## Crystals of space group Imm2 that contain arsenic: computed bulk modulus, shear modulus and mean nearest-neighbour distance

The table below lists the bulk modulus, shear modulus and mean nearest-neighbour distance of 6 crystals of space group Imm2 that contain arsenic, calculated with SevenNet-0+D3(BJ) in SevenNet 0.13.0. The column with the mean atomic mass is derived from the formula, not from the calculated results.

```
crystal    bulk modulus (GPa)  shear modulus (GPa)  mean nearest-neighbour distance (Å)  mean atomic mass (u)
AlGa2As3                 67.5                28.95                                 2.45                    65
Al2InAs3                 62.9                24.66                                 2.48                    66
Ga2InAs3                 58.5                21.79                                 2.49                    80
Al5Sb4As                 57.9                19.43                                 2.58                    70
GaIn6As6P                53.3                19.63                                 2.59                    89
In5Sb4As                 43.0                11.75                                 2.76                   114
```

Of all entries, AlGa2As3 has the highest shear modulus, at 28.95 GPa, while In5Sb4As has the lowest shear modulus, at 11.75 GPa. A larger mean nearest-neighbour distance mostly goes together with a lower shear modulus in this table. A counterexample is given by GaIn6As6P and Al5Sb4As. Although GaIn6As6P has the larger mean nearest-neighbour distance (2.59 Å against 2.58 Å), a higher shear modulus is obtained for it (19.63 GPa against 19.43 GPa). When only the 3 crystals that contain aluminium are considered, the mean shear modulus is 24.35 GPa. The rest average 17.72 GPa.